# Crystals that contain tin: calculated mean nearest-neighbour distance and density

Listed below are the mean nearest-neighbour distance and density of 12 crystals that contain tin, as calculated using PET-MAD-S 1.6 and the UPET code. Unlike the other columns, the mean atomic mass is determined by the formula alone and is not a result of the calculations.

| crystal | structure | mean nearest-neighbour distance (Å) | density (g/cm³) | mean atomic mass (u) |
|---|---|---|---|---|
| Au5Pd3Sn8 | P-3m1 | 2.782 | 10.742 | 140.9 |
| Sn2Pb | P2 | 3.082 | 8.402 | 148.2 |
| Ge2SnPbAs2P2 | Cm | 2.558 | 6.434 | 85.4 |
| Nb3GeSnC3 | Pm | 2.150 | 6.201 | 63.3 |
| Sn8Se5S3 | C2/m | 2.952 | 5.666 | 90.0 |
| Ge3Sn5 | P-43m | 2.698 | 5.490 | 101.4 |
| Ge4Sn | C2/m | 2.496 | 5.364 | 81.8 |
| SnPSe3 | P2_1/c | 2.324 | 4.805 | 77.3 |
| Cs4SnPb3I12 | I4/m | 3.330 | 4.755 | 139.7 |
| SnSe2O6 | Pa-3 | 1.747 | 4.468 | 41.4 |
| CsSnI3 | P4/mbm | 3.306 | 4.429 | 126.5 |
| Sn4Se5S3 | P1 | 2.469 | 4.408 | 80.5 |

The mean nearest-neighbour distance is largest for Cs4SnPb3I12 (3.330 Å) and smallest for SnSe2O6 (1.747 Å). Crystals with a larger mean nearest-neighbour distance tend to have a higher mean atomic mass as well. Not all crystals follow this pattern. The mean nearest-neighbour distance is larger for Cs4SnPb3I12 (3.330 Å) than for Sn2Pb (3.082 Å), whereas the mean atomic mass of Cs4SnPb3I12 (139.7 u) is lower than that of Sn2Pb (148.2 u). The trend is also broken by CsSnI3 relative to Au5Pd3Sn8: despite a larger mean nearest-neighbour distance (3.306 Å versus 2.782 Å), CsSnI3 shows a mean atomic mass of 126.5 u, which is lower than the 140.9 u of Au5Pd3Sn8.